For 11 films with (110) faces, electron affinity, surface energy and minimum direct gap were computed at the r2SCAN+rVV10 level using the unnamed plane-wave code and are summarized in the table.

```
crystal,crystal structure,film,electron affinity (eV),surface energy (J/m²),minimum direct gap (eV)
Cs2SiF6(110),Fm-3m,9.4 Å,0.9,0.3,7.41
Cs3AlF6(110),Fm-3m,13.0 Å,1.0,0.4,5.87
YTaO4(110),C2/c,4.7 Å,1.5,1.4,4.95
Ti3Pb2O8(110),C2/m,10.6 Å,3.0,0.8,2.90
HfO2(110),P4_2/mnm,13.8 Å,3.5,1.4,4.39
GaP(110),zinc blende,3.9 Å,3.7,0.8,2.39
HgZnTe2(110),I-42d,8.9 Å,3.8,0.3,1.48
PbSe(110),rock salt,11.0 Å,4.3,0.6,0.30
LuVO4(110),I4_1/amd,10.0 Å,4.9,1.1,3.05
BP(110),zinc blende,20.9 Å,5.1,2.3,1.65
TiO2(110),rutile,12.9 Å,5.2,0.8,2.48
```

Crystals with a larger minimum direct gap tend to have a smaller electron affinity. Compared with GaP(110), LuVO4(110) has a larger minimum direct gap (3.05 eV against 2.39 eV), while its electron affinity is larger (4.9 eV against 3.7 eV). The minimum direct gap ranges from 0.30 eV for PbSe(110) to 7.41 eV for Cs2SiF6(110).